## Results for crystals of two elements: basal-plane Drude plasma energy and c-axis product of resistivity and mean free path

Collected below are the basal-plane Drude plasma energy and c-axis product of resistivity and mean free path of 10 crystals of two elements, obtained from PBE calculations carried out with VASP. Before these calculations, all structures were relaxed with PBEsol.

\begin{tabular}{lrrr}
\hline
crystal & structure & basal-plane Drude plasma energy (eV) & c-axis product of resistivity and mean free path (×10⁻¹⁶ Ω m²) \\
\hline
RhRu & P-3m1 & 8.0 & 6.3 \\
PtRh & P-3m1 & 7.3 & 5.6 \\
Ag2Au & R-3m & 8.9 & 11.1 \\
CuPt & R-3m & 7.9 & 14.8 \\
RuMo & R-3m & 9.3 & 6.1 \\
InAg2 & R-3m & 8.8 & 9.9 \\
VSi2 & I4/mmm & 5.1 & 13.3 \\
ZrB2 & P6/mmm & 4.5 & 24.7 \\
TaB2 & P6/mmm & 9.1 & 5.5 \\
MoSi2 & I4/mmm & 2.2 & 43.3 \\
\hline
\end{tabular}

The table shows a general tendency for the basal-plane Drude plasma energy to decrease with increasing c-axis product of resistivity and mean free path, even if individual crystals depart from it. The tendency is not without exceptions. Thus Ag2Au has a larger c-axis product of resistivity and mean free path than PtRh (11.1 ×10⁻¹⁶ Ω m² against 5.6 ×10⁻¹⁶ Ω m²), yet its basal-plane Drude plasma energy is higher: 8.9 eV compared with 7.3 eV. The basal-plane Drude plasma energy ranges from 2.2 eV for MoSi2 to 9.3 eV for RuMo.